## Calculated net spin moment per atom, mean nearest-neighbour distance and formation energy for crystals that contain cobalt

We ran PBEsol calculations in VASP 6.6.1 for 9 crystals that contain cobalt. The table shows the resulting net spin moment per atom, mean nearest-neighbour distance and formation energy.

```
crystal     structure  net moment per atom (μB)  mean nearest-neighbour distance (Å)  formation energy (eV/atom)
Co2NiCu        P4/mmm                       1.0                               2.4317                       0.121
Co2Ir           P-3m1                       1.1                               2.4648                       0.092
FeCo2           P-3m1                       1.9                               2.4434                       0.053
MnFe14Co         Cmmm                       2.1                               2.4091                       0.015
MnFe6CoPt2       P4mm                       1.8                               2.4767                      −0.038
CoNi2Pt3         P2/m                       0.7                               2.6011                      −0.094
Ga2FeCo          P2_1                       0.6                               2.3770                      −0.182
ZrCoMoSi2       I-4m2                       0.2                               2.4585                      −0.494
Co3IrSi3Ge         Pm                       0.1                               2.2998                      −0.551
```

Co3IrSi3Ge has the smallest net spin moment per atom of all entries. MnFe14Co has the largest net spin moment per atom. Compare the formation energy and net spin moment per atom columns. Mostly, where the formation energy is higher, the net spin moment per atom is larger too. Not all crystals follow it. Co2NiCu has a higher formation energy than MnFe14Co, 0.121 eV/atom versus 0.015 eV/atom. Its net spin moment per atom, however, is smaller: 1.0 μB versus 2.1 μB. Take the 4 crystals that contain iron. On average, their net spin moment per atom is 1.6 μB. The other crystals average 0.6 μB.